Computed values of density of states near the Fermi level and Fermi velocity for crystals of three elements

The table below lists the density of states near the Fermi level and Fermi velocity of 19 crystals of three elements, calculated with rev-vdW-DF2 in CP2K. The structures used here are those obtained from a relaxation with PBEsol. The mean atomic mass is not a product of the calculations. It is fixed by the chemical formula.

```
crystal,structure,DOS within 0.2 eV of the Fermi level (states/eV per atom),mean atomic mass (u),mean Fermi velocity (×10⁵ m/s)
TiAl2Rh,P3m1,0.963,51,2.07
TiInRh2,Heusler,0.916,92,2.49
TiAl2Ag,P3m1,0.915,52,2.40
Ti2SiSn,P-6m2,0.821,61,3.92
TiInAg2,Heusler,0.585,95,3.79
Ti2SiPb,P-6m2,0.575,83,2.86
PdPtW,Imm2,0.560,162,5.16
TiInAu2,Heusler,0.549,139,4.06
TiInCu2,Heusler,0.480,72,4.45
TaNbC2,R3m,0.420,74,5.44
TaVC,P3m1,0.375,81,2.62
Ti2SiC,P-6m2,0.367,34,4.13
Li2CdAg,F-43m,0.350,59,9.65
TaNbC2,R-3m,0.334,74,7.67
TaWC,P3m1,0.328,126,6.68
TiWC,P3m1,0.323,81,2.25
PtTeSe,P3m1,0.319,134,5.33
HfTaC2,R-3m,0.272,96,7.58
Li2CuSn,F-43m,0.251,49,10.19
```

Of the crystals in the table, TiAl2Rh has the highest density of states near the Fermi level (0.963 states/eV per atom) and Li2CuSn the lowest (0.251 states/eV per atom). In most cases, a crystal with a higher Fermi velocity has a lower density of states near the Fermi level. Comparing PdPtW with TiWC gives a counterexample. The Fermi velocity is higher for PdPtW (5.16 ×10⁵ m/s against 2.25 ×10⁵ m/s), while the density of states near the Fermi level is higher (0.560 states/eV per atom against 0.323 states/eV per atom). The 10 crystals that contain titanium have a mean density of states near the Fermi level of 0.649 states/eV per atom, the remaining ones a mean of 0.357 states/eV per atom.